Crystals of space group R-3c that contain bromine: lattice parameter c and mean nearest-neighbour distance

For 6 crystals of space group R-3c that contain bromine, the following table gives the lattice parameter c and mean nearest-neighbour distance as calculated with PBEsol in Quantum ESPRESSO. We take the mean atomic mass directly from the formula rather than from the calculations.

```
crystal,mean atomic mass (u),c (Å),mean nearest-neighbour distance (Å)
Cs6Br4O,103.01,17.1911,3.12
Na2Br3,57.14,15.3541,2.93
Au2Br3,126.73,18.3355,2.73
Li2Br3,50.72,16.5331,2.58
Cu2Br3,73.36,17.5247,2.56
GaBr3,77.36,17.2731,2.56
```

The table shows a general tendency for the lattice parameter c to increase along with the mean atomic mass, although not in every case. An exception is Cs6Br4O: its mean atomic mass of 103.01 u is higher than that of Cu2Br3 (73.36 u), while its lattice parameter c of 17.1911 Å is smaller than that of Cu2Br3 (17.5247 Å). Au2Br3 has the largest lattice parameter c in the table, 18.3355 Å, and Na2Br3 has the smallest, 15.3541 Å.